Here we have 9 point defects in crystals that contain sodium, and for each of them the maximum shift of a host atom, gap between filled and empty levels and outward shift of the neighbours as calculated with r2SCAN. The calculations were run in the unnamed code.

| crystal | crystal structure | defect | max. shift of a host atom (Å) | gap between filled and empty levels (eV) | mean outward shift of neighbours (Å) |
|---|---|---|---|---|---|
| NaCoO2 | R-3m | Na vacancy, cell of 27 atoms | 0.1 | 0.00 | 0.0 |
| NaSrIn3P4 | P-43m | P-on-In antisite, cell of 36 atoms | 0.2 | 0.26 | -0.2 |
| Na3Ag2Cl5 | Immm | Na vacancy (site 1 of 2), cell of 29 atoms | 0.2 | 0.00 | 0.1 |
| Na2O | antifluorite | Na vacancy, cell of 47 atoms | 0.2 | 0.00 | 0.2 |
| Na3InP2O8 | C2/m | O vacancy (site 1 of 3), cell of 41 atoms | 0.2 | 3.63 | -0.2 |
| Na4SeSO8 | F222 | O vacancy (4-fold site), cell of 27 atoms | 0.3 | 4.49 | -0.2 |
| Na2NiO2 | Immm | Na-on-Ni antisite, cell of 35 atoms | 0.3 | 0.02 | 0.3 |
| NaSb | P2_1/c | Sb vacancy (site 2 of 2), cell of 31 atoms | 0.3 | 0.00 | -0.1 |
| Na6S5O | P31m | S vacancy (site 2 of 3), cell of 35 atoms | 1.3 | 1.64 | -1.3 |

There is an inverse tendency here: a larger outward shift of the neighbours usually comes with a smaller gap between filled and empty levels. The tendency does not always hold. For the Na-on-Ni antisite in Na2NiO2 the outward shift of the neighbours is 0.3 Å, for the Na vacancy in NaCoO2 it is 0.0 Å. The gap between filled and empty levels of the Na-on-Ni antisite in Na2NiO2 is 0.02 eV, which is larger than the 0.00 eV of the Na vacancy in NaCoO2. If we separate out the 6 crystals that contain oxygen, their mean gap between filled and empty levels is 1.63 eV, against 0.09 eV for the rest.